# Minimum direct gaps across crystals that contain tin

This table gives calculated minimum direct gaps for 9 crystals that contain tin. The calculations used mBJ+SOC and were run in VASP. Before the calculations, each structure was relaxed with r2SCAN. The mean atomic mass comes straight from the formula, not from the calculations.

| crystal | minimum direct gap (eV) | mean atomic mass (u) |
|---|---|---|
| CsSnI3 (cubic perovskite) | 0.34 | 126.5 |
| RbSnI3 (cubic perovskite) | 0.31 | 117.0 |
| KSnI3 (cubic perovskite) | 0.29 | 107.7 |
| K2Sn2Se5 (C2/c) | 1.80 | 78.9 |
| KLaSn2O6 (P4/mmm) | 3.69 | 51.1 |
| Si3Sn (P3m1) | 0.56 | 50.7 |
| SnO2 (P6_222) | 4.10 | 50.2 |
| Si4Sn (I-4m2) | 0.74 | 46.2 |
| Si2GeSn3N8 (Pm) | 2.41 | 42.6 |

Ordering the crystals by rising mean atomic mass puts them roughly in order of falling minimum direct gap. KLaSn2O6 and Si4Sn go against this. KLaSn2O6 has the higher mean atomic mass (51.1 u against 46.2 u), yet its minimum direct gap is larger (3.69 eV against 0.74 eV). The mean atomic mass of KLaSn2O6 (51.1 u) is close to that of Si3Sn (50.7 u). Their minimum direct gap, however, differs clearly, at 3.69 eV against 0.56 eV.